Listed are 6 films with (11-20) faces with their band gap, surface energy and mean nearest-neighbour distance, all computed at the PBE level in the unnamed plane-wave code.

| crystal | crystal structure | film | band gap (eV) | surface energy (J/m²) | mean nearest-neighbour distance (Å) |
|---|---|---|---|---|---|
| Mg2Sn2As3(11-20) | R3m | 10.1 Å | 0.0 | 0.34 | 2.6554 |
| K4ZnSeC(11-20) | R3m | 8.3 Å | 0.0 | 0.25 | 2.6104 |
| MgZn3O4(11-20) | P3m1 | 4.9 Å | 1.9 | 1.02 | 1.9165 |
| CdSe(11-20) | NiAs type | 8.1 Å | 1.0 | 0.08 | 2.7744 |
| MoC(11-20) | WC type | 5.8 Å | 0.0 | 3.32 | 2.0914 |
| HgSnCO(11-20) | R3m | 7.2 Å | 0.7 | 0.90 | 2.0388 |

The highest surface energy belongs to MoC(11-20) (3.32 J/m²), the lowest surface energy to CdSe(11-20) (0.08 J/m²). As a rule, the mean nearest-neighbour distance is smaller where the surface energy is higher. The tendency fails for Mg2Sn2As3(11-20) compared with K4ZnSeC(11-20): surface energy 0.34 J/m² against 0.25 J/m², yet mean nearest-neighbour distance 2.6554 Å against 2.6104 Å, so its mean nearest-neighbour distance is larger despite its higher surface energy. The 3 crystals that contain carbon have a mean surface energy of 1.49 J/m², the others one of 0.48 J/m².